**Band gap and net spin moment per atom across a set of sheets that contain sulfur**

This section looks at 8 sheets that contain sulfur. For each of them, the band gap and net spin moment per atom were calculated with rev-vdW-DF2, using VASP. The crystal structures used here had been relaxed beforehand with a different method, PBEsol.

```
crystal    band gap (eV)  net moment per atom (μB)
CrBiS4               0.0                      0.34
CrPS4                0.6                      0.50
CrSBr                0.5                      1.00
CrAsS4               0.0                      0.32
Cr2SBr2O             0.3                      1.00
CrSbS4               0.0                      0.44
Cr4SBr4O3            0.5                      1.00
Cr4S3Br4O            0.3                      1.00
```

Taking only the 4 crystals that contain bromine, the mean net spin moment per atom comes out as 1.00 μB, compared with 0.40 μB for the remaining ones. On the whole, the net spin moment per atom tends to be larger where the band gap is larger. An exception is CrPS4: its band gap is larger than that of Cr2SBr2O (0.6 eV against 0.3 eV), yet its net spin moment per atom is smaller (0.50 μB against 1.00 μB).